# Films with (001) faces that contain oxygen compared by surface energy and minimum direct gap

Here we collect calculated surface energy and minimum direct gap for 16 films with (001) faces that contain oxygen. The calculations used r2SCAN and were run in VASP.

\begin{tabular}{lrrrr}
\hline
crystal & crystal structure & film & surface energy (J/m²) & minimum direct gap (eV) \\
\hline
HfSnO4(001) & P2\_1/c & 5.3 Å & 1.54 & 3.10 \\
MoO2(001) & Fd-3m & 8.1 Å & -0.23 & 0.26 \\
Y2HfO5(001) & Cmcm & 16.1 Å & 1.45 & 3.77 \\
NaIO4(001) & I4\_1/a & 5.7 Å & 0.25 & 3.14 \\
MgZnO2(001) & I4\_1/amd & 6.4 Å & 0.94 & 3.38 \\
ZrGeO4(001) & I4\_1/a & 10.5 Å & 1.14 & 4.49 \\
ZrTiO4(001) & C2/m & 21.7 Å & 1.40 & 3.22 \\
BaWO4(001) & I4\_1/a & 6.3 Å & 0.43 & 5.08 \\
Na2Be2O3(001) & P2\_1/c & 9.8 Å & 0.92 & 3.73 \\
LiScO2(001) & P4\_12\_12 & 6.6 Å & 1.35 & 3.87 \\
In2O3(001) & C2/m & 19.8 Å & 0.97 & 1.40 \\
KTcO4(001) & I4\_1/a & 6.3 Å & 0.20 & 3.85 \\
TiO2(001) & Pnma & 9.0 Å & 0.86 & 3.15 \\
SiGeO4(001) & P-42\_1m & 16.7 Å & 2.78 & 1.62 \\
Ag4WO4(001) & I4/mmm & 9.7 Å & 0.32 & 1.69 \\
Ge2SnO6(001) & C2/c & 7.9 Å & 1.50 & 1.70 \\
\hline
\end{tabular}

Of all the crystals listed, BaWO4(001) has the largest minimum direct gap, at 5.08 eV. The smallest value belongs to MoO2(001), at 0.26 eV. The minimum direct gap and the surface energy do not appear to be related in any clear way for these crystals.